Results for films that contain magnesium: minimum direct gap, electron affinity and ionisation energy

We calculated the minimum direct gap, electron affinity and ionisation energy of 12 films that contain magnesium with PBE+D3(BJ), using GPAW 26.7.0, and collect the results here. We took the structures as relaxed with PBE and did not relax them again.

```
crystal             crystal structure                    film  minimum direct gap (eV)  electron affinity (eV)  ionisation energy (eV)
Mg2SeS(11-20)                    P3m1                   8.3 Å                     2.96                    3.46                     6.4
MgZnSe2(11-20)                   P3m1                   4.1 Å                     3.06                    3.19                     6.3
MgH2(100)                      rutile                  13.5 Å                     3.65                    2.68                     6.0
MgZn2SeS2(100)                  I-4m2                   4.0 Å                     2.87                    3.08                     5.9
Mg2TeSe(10-10)                      –  7 Å, Se at the surface                     1.65                    4.20                     5.8
MgTe(10-10)                  wurtzite                   4.0 Å                     2.86                    2.96                     5.8
Mg2TeS(10-10)                       –   7 Å, S at the surface                     1.49                    4.16                     5.6
MgTe2(111)                       Pa-3                  12.3 Å                     0.68                    4.84                     5.5
MgCd2Te3(11-20)                  P3m1                   7.0 Å                     1.80                    3.61                     5.4
MgSnAs2(11-20)                      –  9 Å, As at the surface                     0.56                    4.52                     5.1
Mg2PBr(11-20)                     R3m                  16.9 Å                     0.86                    4.18                     5.0
Mg2Sn2BiAs3(11-20)                  –  9 Å, Bi at the surface                     0.35                    4.35                     4.7
```

Of all the crystals listed, MgTe2(111) has the largest electron affinity (4.84 eV) and MgH2(100) the smallest (2.68 eV). On the whole, a larger minimum direct gap goes with a smaller electron affinity, but not in every case. The trend does not hold for Mg2SeS(11-20) and MgTe(10-10). With 2.96 eV against 2.86 eV, Mg2SeS(11-20) has the larger minimum direct gap, and still its electron affinity, at 3.46 eV, is larger than that of MgTe(10-10), at 2.96 eV.